**Table of density and volume per atom for elemental crystals**

The table lists the density and volume per atom of 17 elemental crystals, calculated with BLYP+D4 in VASP 6.6.1.

```
crystal        density (g/cm³)  volume per atom (Å³)
Co (hcp)                   9.2                  10.7
V (P-1)                    6.4                  13.3
Ti (hcp)                   4.6                  17.2
Au (fcc)                  18.2                  18.0
Ga (C2/c)                  6.3                  18.3
P (Cmce)                   2.7                  18.8
Ga (Pm-3m)                 6.0                  19.3
Ge (Cmmm)                  6.1                  19.7
Hf (fcc)                  13.2                  22.5
Ge (P6_3/mmc)              5.1                  23.7
Mg (P6/mmm)                1.6                  24.9
Se (P3_121)                5.2                  25.2
Sb (fcc)                   7.4                  27.5
Sn (bcc)                   7.1                  27.9
Sb (R-3m)                  6.5                  31.2
Sn (diamond)               5.4                  36.3
I (Cmce)                   5.2                  40.4
```

For the density, the extremes are Au at 18.2 g/cm³ and Mg at 1.6 g/cm³. Sorting by volume per atom does not bring the density into any recognisable order for this set. The density follows from two numbers, the mean atomic mass in u and the volume per atom in Å³. Their ratio, multiplied by 1.6605, is the density in g/cm³.